Computed minimum direct gaps of crystals that contain calcium

The table lists the minimum direct gaps of 8 crystals that contain calcium, calculated with PBE0 in the unnamed plane-wave code. The structures come from a prior relaxation with PBE. The mean atomic mass is not a result of the calculations but follows from the formula.

| crystal | structure | minimum direct gap (eV) | mean atomic mass (u) |
|---|---|---|---|
| Ca4TaPS8 | C2/m | 0.926 | 45 |
| NaCa2LaTi4O12 | P-42m | 4.089 | 31 |
| SrCaTi2O6 | I-42m | 4.377 | 32 |
| Ca2TaAlO6 | P4/mmm | 4.396 | 38 |
| Ca2TiSnO6 | P4/mmm | 4.726 | 34 |
| BaCaZr2O6 | Cmmm | 5.603 | 46 |
| BaCaZr2O6 | P4/mmm | 5.886 | 46 |
| BaCaZr2O6 | Imm2 | 6.008 | 46 |

Crystals with a larger minimum direct gap mostly have a higher mean atomic mass as well. SrCaTi2O6 and Ca4TaPS8 go against this tendency: SrCaTi2O6 has the larger minimum direct gap (4.377 eV against 0.926 eV), yet its mean atomic mass is lower (32 u against 45 u). Of all entries, BaCaZr2O6 (Imm2) reaches the largest minimum direct gap (6.008 eV), while Ca4TaPS8 stays at the smallest (0.926 eV).

We cannot tell from such calculations whether each of these crystals can be made, and some exist only on paper.